Results on band gaps for crystals of space group P4/mmm

Calculations with SCAN in GPAW have now been completed for 9 crystals of space group P4/mmm, and the table presents the resulting band gaps. The geometries were not relaxed in the present calculations. They had been relaxed earlier with PBEsol. The mean atomic mass listed in the table is not a result of the calculations but follows directly from the chemical formula.

```
crystal	band gap (eV)	mean atomic mass (u)
MgZrAl2O6	2.38	26.55
Al2CoNi	0.00	42.90
CoSi	0.00	43.51
SrZrAl2O6	2.18	32.88
Fe2CoPd	0.00	69.26
CaZrAl2O6	2.21	28.13
V13Co3	0.00	52.44
BaZrAl2O6	2.12	37.85
CsPbI2Br	1.42	134.76
```

In general, the larger the band gap, the lower the mean atomic mass, with some exceptions. CsPbI2Br and Al2CoNi form an exception: the larger band gap belongs to CsPbI2Br (1.42 eV, compared with 0.00 eV), whereas its mean atomic mass (134.76 u) is higher than that of Al2CoNi (42.90 u). For the 4 entries that contain cobalt, the mean band gap amounts to 0.00 eV, as against 2.06 eV for the remainder. The series MgZrAl2O6 2.38 eV, CaZrAl2O6 2.21 eV, SrZrAl2O6 2.18 eV, BaZrAl2O6 2.12 eV differs only in one element, taken from successive rows of the same group. Its band gap falls throughout.